Results for crystals of space group P4/mmm: maximum atomic spin moments

Calculations with PBE in SIESTA gave the maximum atomic spin moments listed here for 11 crystals of space group P4/mmm. The geometries used here came from an earlier relaxation with PBEsol. The mean atomic mass needed no calculation beyond the formula.

```
crystal,mean atomic mass (u),max. spin moment of an atom (μB)
BaMnAu2,146.55,4.193
Mn2NiHg3,128.39,3.926
FePt3,160.27,3.276
Mn2Zn3Ni,60.78,2.978
Fe7Co4Ni3,57.34,2.730
Fe6CoNi5,57.29,2.656
TiCrN2,31.97,2.312
Ca2MnCuO6,29.46,1.964
Co5Si3Ge2,52.42,0.602
Al2CoNi,42.90,0.392
La2AlNiO6,45.95,0.178
```

For maximum atomic spin moment, the extremes were BaMnAu2 at 4.193 μB and La2AlNiO6 at 0.178 μB. Crystals with a larger maximum atomic spin moment mostly had a higher mean atomic mass as well. This did not hold for Ca2MnCuO6 and La2AlNiO6. Ca2MnCuO6 had a larger maximum atomic spin moment (1.964 μB, against 0.178 μB for La2AlNiO6), and yet its mean atomic mass was lower: 29.46 u against 45.95 u. The tendency also failed for TiCrN2 and Co5Si3Ge2. Here TiCrN2 was the crystal with the larger maximum atomic spin moment, 2.312 μB compared with 0.602 μB, and still its mean atomic mass was lower than that of Co5Si3Ge2: 31.97 u against 52.42 u.